Calculations with LDA in GPAW gave the ionisation energy, electron affinity and effective hole mass of the 12 sheets that contain sulfur shown below. All structures had been relaxed with PBE+D3(BJ) before these calculations.

```
crystal              form  ionisation energy (eV)  electron affinity (eV)  hole mass (mₑ)
GaInS2           2 layers                     6.3                    4.93           3.226
SnS2             5 layers                     6.6                    5.41           1.750
SiS2             2 layers                     6.6                    3.59           1.139
Sb2S3            2 layers                     5.9                    5.46           0.904
WS2              2 layers                     5.5                    4.21           0.893
WSeS         single layer                     5.6                    3.94           0.479
HfS3             2 layers                     6.0                    5.18           0.458
Sb4Se3S3         2 layers                     5.4                    5.07           0.347
HfSn2S6      single layer                     6.7                    5.91           0.347
HfS2             2 layers                     6.5                    5.50           0.241
ZrHf2TiS8        2 layers                     6.3                    5.92           0.205
Zr2Hf2Se3S5      2 layers                     6.0                    5.65           0.173
```

Crystals with a larger effective hole mass tend to have a smaller electron affinity. Compare SnS2 and WSeS. The effective hole mass is larger for SnS2 (1.750 mₑ) than for WSeS (0.479 mₑ), while the electron affinity is larger for SnS2 (5.41 eV) than for WSeS (3.94 eV).